The table lists the band gap, formation energy and volume per atom of 10 crystals that contain barium, which we calculate with revPBE in SIESTA.

| crystal | structure | band gap (eV) | formation energy (eV/atom) | volume per atom (Å³) |
|---|---|---|---|---|
| BaRu2P2 | I4/mmm | 0.000 | -0.9644 | 20.5 |
| BaSrRu2O6 | Imm2 | 0.000 | -1.7359 | 13.2 |
| BaSrZrTiO6 | Pmmm | 2.192 | -3.1687 | 14.0 |
| Ba2ZrTiO6 | Fm-3m | 2.230 | -3.1786 | 14.3 |
| Ba2TiPbO6 | Fm-3m | 0.800 | -2.3230 | 15.1 |
| BaCaTi2O6 | Cmcm | 1.793 | -3.1321 | 12.6 |
| BaCaHf2O6 | Amm2 | 3.750 | -3.2693 | 14.6 |
| BaSrTi2O6 | R3m | 2.480 | -3.1108 | 13.2 |
| Ba2ZrRuO6 | Fm-3m | 0.000 | -2.4924 | 14.3 |
| Ba2HfTiO6 | Fm-3m | 2.321 | -3.2018 | 14.2 |

The largest volume per atom belongs to BaRu2P2, with 20.5 Å³. At the other end, the volume per atom of BaCaTi2O6 is smallest, with 12.6 Å³. No consistent trend links the band gap to the volume per atom among the crystals listed.

Measured band gaps are usually larger than those that revPBE gives.